Computed electron affinity and minimum direct gap of selected films that contain zinc

Listed are 14 films that contain zinc together with their electron affinity and minimum direct gap. The values were calculated in SIESTA with WC. Relaxation of the crystal structures had been carried out beforehand with PBE.

```
crystal           crystal structure    film  electron affinity (eV)  minimum direct gap (eV)
ZnSnO3(001)                    C2/m  22.9 Å                    6.08                      1.5
ZnAlInO4(11-20)                 R3m   8.2 Å                    4.38                      1.7
ZnGeAsP(11-20)                  R3m   4.0 Å                    4.32                      1.2
MgZn2HgO4(11-20)               P3m1   6.7 Å                    4.25                      1.1
Mg2ZnCdO4(010)                   Cm   8.4 Å                    3.82                      1.6
ZnCdTe2(11-20)                 P3m1  11.3 Å                    3.75                      1.6
Ba2ZnMoO6(110)                Fm-3m   8.7 Å                    3.74                      1.6
MgZnCdTe3(11-20)               P3m1   9.1 Å                    3.61                      1.9
CdZnS2(11-20)                   R3m   4.0 Å                    3.52                      2.7
ZnBi(010)                      Pbca   4.1 Å                    3.31                      1.2
MgZnO2(11-20)                  P3m1   4.9 Å                    3.11                      2.3
Zn5Te3Se2(11-20)                R3m   4.3 Å                    2.86                      2.7
Mg3ZnO4(11-20)                 P3m1   4.9 Å                    2.79                      2.4
Mg2ZnO3(010)                   Immm   8.6 Å                    2.44                      2.6
```

In general, a larger minimum direct gap goes together with a smaller electron affinity in this set, although the relation is not strict. The tendency does not hold for ZnAlInO4(11-20) and ZnBi(010). With a minimum direct gap of 1.7 eV, ZnAlInO4(11-20) exceeds ZnBi(010) (1.2 eV) in this respect, but its electron affinity of 4.38 eV is larger than that of ZnBi(010), which is 3.31 eV.